## Calculated density and volume per atom of crystals of space group Amm2

This table gives density and volume per atom for 12 crystals of space group Amm2. The values are not measured. They were calculated with SevenNet-l3i5, using SevenNet. The mean atomic mass in the table is not a result of the calculations. It follows directly from the chemical formula.

| crystal | mean atomic mass (u) | density (g/cm³) | volume per atom (Å³) |
|---|---|---|---|
| ZrTa2Nb3N6 | 67.99 | 10.213 | 11.05 |
| Co3Rh3W2 | 106.65 | 13.168 | 13.45 |
| TaNb2C3 | 67.13 | 9.506 | 11.73 |
| Ca2TiPbO6 | 43.12 | 5.003 | 14.31 |
| KLaSn2O6 | 51.14 | 6.137 | 13.84 |
| B4SbP3 | 32.24 | 4.068 | 13.16 |
| Nb6PbO16 | 44.37 | 5.430 | 13.57 |
| K2NaLiTa4O12 | 51.20 | 6.572 | 12.93 |
| TiNbSi4 | 42.19 | 4.725 | 14.83 |
| AlWSeS3 | 64.33 | 5.268 | 20.28 |
| V3Rh5 | 83.42 | 9.986 | 13.87 |
| WSnO5 | 54.65 | 6.218 | 14.59 |

The table shows a tendency for the mean atomic mass to increase with the density. Some crystals do not fit this tendency. The tendency does not hold for KLaSn2O6 and AlWSeS3. For KLaSn2O6, the density is 6.137 g/cm³ and the mean atomic mass is 51.14 u. For AlWSeS3, they are 5.268 g/cm³ and 64.33 u. So KLaSn2O6 has the higher density but the lower mean atomic mass. The volume per atom explains the result. For AlWSeS3 it is 20.28 Å³, and for KLaSn2O6 it is 13.84 Å³. Because density equals mean atomic mass over volume per atom, the larger volume makes AlWSeS3 the less dense crystal, although its atoms are heavier. The density is highest for Co3Rh3W2, at 13.168 g/cm³, and lowest for B4SbP3, at 4.068 g/cm³.